In this table you will find 16 crystals that contain vanadium. I computed their maximum atomic spin moment and formation energy with PBE, running GPAW. The mean atomic mass in the table is not a result of the calculations. It follows directly from the formula.

| crystal | structure | max. spin moment of an atom (μB) | mean atomic mass (u) | formation energy (eV/atom) |
|---|---|---|---|---|
| ScVIr6B | F-43m | 0.6 | 140 | -0.5534 |
| V3CrTe6 | R-3 | 2.9 | 97 | -0.2977 |
| V4W4Si3Sn | P-43m | 1.1 | 95 | 0.6268 |
| VPtSi | P-62m | 1.0 | 91 | -0.5985 |
| V2CoNi3Sn2 | Pn-3m | 0.9 | 72 | -0.0944 |
| HfVN2 | P4/mmm | 1.3 | 64 | -1.2488 |
| MgVAs2 | P6_3/mmc | 0.8 | 56 | -0.3525 |
| V3Ga | P6_3/mmc | 0.3 | 56 | -0.0919 |
| VSn3S8 | R-3m | 0.9 | 55 | -0.4400 |
| ZrHfVO6 | P3m1 | 1.1 | 46 | -2.8809 |
| Sr2VSbO6 | Pm | 0.7 | 44 | -2.2668 |
| TaNbV2O8 | Imm2 | 1.7 | 42 | -2.5394 |
| HfTiV2O8 | Immm | 1.0 | 38 | -2.6857 |
| NbVO4 | I-4m2 | 1.7 | 35 | -2.4710 |
| Ti2VGeO8 | Cmm2 | 0.9 | 29 | -2.4331 |
| MgV4O8 | F-43m | 1.3 | 27 | -2.3106 |

If I compare two crystals from the table, the one with the higher mean atomic mass more often than not has the higher formation energy. Compare ScVIr6B and V3Ga. The mean atomic mass is 140 u for ScVIr6B and 56 u for V3Ga, the formation energy -0.5534 eV/atom and -0.0919 eV/atom. Here the crystal with the higher mean atomic mass has the lower formation energy, contrary to the trend.

At one end of the range in formation energy stands V4W4Si3Sn with 0.6268 eV/atom, at the other ZrHfVO6 with -2.8809 eV/atom. Of the crystals in the table, 7 contain oxygen. Their mean formation energy is -2.5125 eV/atom, against -0.3389 eV/atom for the remaining ones.

These calculations do not tell me whether all of these crystals can be made, and some of them exist only on paper.